We calculated gap between filled and empty levels and maximum atomic spin moment for 10 point defects in crystals that contain aluminium with LDA, using CP2K, and put the results in the table below. For the structures, we started from ones relaxed with r2SCAN.

```
crystal     crystal structure                                      defect  gap between filled and empty levels (eV)  max. spin moment of an atom (μB)
AlGa7N8                    Cm                  Si-doped, cell of 48 atoms                                     0.073                               0.4
AlCuTeS            I2_12_12_1                  Co-doped, cell of 32 atoms                                     0.000                               0.0
MgAlInO4                 Imma                  Hg-doped, cell of 28 atoms                                     0.000                               0.2
Al3InN4                    Pm                                     6.25% C                                     0.133                               0.5
AlF3                     R-3c                 F vacancy, cell of 31 atoms                                     0.881                               0.5
AlGaS3                     Cm  Al vacancy (4-fold site), cell of 29 atoms                                     0.142                               0.5
Al4As3P                 P-43m                  Pb-doped, cell of 32 atoms                                     0.000                               0.2
Al3Ga2InN6                 Cm  Al vacancy (site 1 of 3), cell of 35 atoms                                     0.000                               0.7
TiAl2O5                  Cmcm                  Zn-doped, cell of 48 atoms                                     0.154                               0.3
LaAlO3                   R-3c                                      25% Ni                                     0.000                               0.7
```

As far as this table goes, maximum atomic spin moment and gap between filled and empty levels look unrelated.